### Work function and density of states near the Fermi level of films with (100) faces

The work function and density of states near the Fermi level listed here for 10 films with (100) faces are calculated values. We obtained them with HSE06 in the unnamed code. The crystal structures were relaxed beforehand with a different method, r2SCAN.

```
crystal       crystal structure    film  work function (eV)  DOS within 0.2 eV of the Fermi level (states/eV per atom)
TaPd8(100)               I4/mmm  12.4 Å                 4.7                                                       0.42
NbW8(100)                I4/mmm   9.5 Å                 4.3                                                       0.47
ZrCoBC(100)              P4/nmm  10.1 Å                 4.3                                                       0.26
TaMoO4(100)                Cmmm   6.9 Å                 4.1                                                       0.38
TiAu4(100)                 I4/m   6.5 Å                 4.9                                                       0.55
Nb8In(100)               I4/mmm  19.7 Å                 3.8                                                       0.83
Zr2WSi2(100)             P4/mbm  13.3 Å                 3.9                                                       0.54
Ni4Mo(100)                 I4/m   5.7 Å                 4.8                                                       0.69
LaTiO3(100)                Pnma   5.6 Å                 2.7                                                       0.29
YScSb(100)               P4/nmm   8.6 Å                 3.5                                                       0.83
```

Compare TiAu4(100) and Zr2WSi2(100). Their densities of states near the Fermi level, 0.55 states/eV per atom and 0.54 states/eV per atom, are close, while their work functions are not: 4.9 eV for TiAu4(100), 3.9 eV for Zr2WSi2(100). We see no clear connection between the density of states near the Fermi level and the work function of these crystals.